## Calculated mean nearest-neighbour distance and formation energy for a set of crystals of two elements

The following table presents the mean nearest-neighbour distance and formation energy of 12 crystals of two elements, as calculated with HSE06 using the unnamed plane-wave code.

| crystal | mean nearest-neighbour distance (Å) | formation energy (eV/atom) |
|---|---|---|
| CoGe2 (I4/mcm) | 2.473 | 0.10 |
| Al3Pt2 (P-3m1) | 2.515 | -1.16 |
| PtRu3 (Cu3Au type) | 2.682 | 0.08 |
| CoSn2 (I4/mcm) | 2.697 | 0.17 |
| Al5W (R32) | 2.710 | -0.17 |
| Sn2C (antifluorite) | 2.725 | 1.58 |
| Zr3Mo2 (R-3m) | 2.743 | -0.01 |
| In2Cu (I4/mcm) | 2.782 | -0.04 |
| CoPb2 (I4/mcm) | 2.817 | 0.52 |
| Sn2Te5 (C2/m) | 2.852 | -0.10 |
| ZrSn2 (Cmcm) | 2.965 | -0.45 |
| SnSe (CsCl type) | 3.147 | -0.11 |

Among the crystals in the table, Sn2C has the highest formation energy, at 1.58 eV/atom, and Al3Pt2 has the lowest formation energy, at -1.16 eV/atom. The mean nearest-neighbour distance does not follow the formation energy in any recognizable way across the crystals listed. The series CoGe2 0.10 eV/atom, CoSn2 0.17 eV/atom, CoPb2 0.52 eV/atom, in which one element is exchanged for heavier members of its group, shows a formation energy that increases at each step.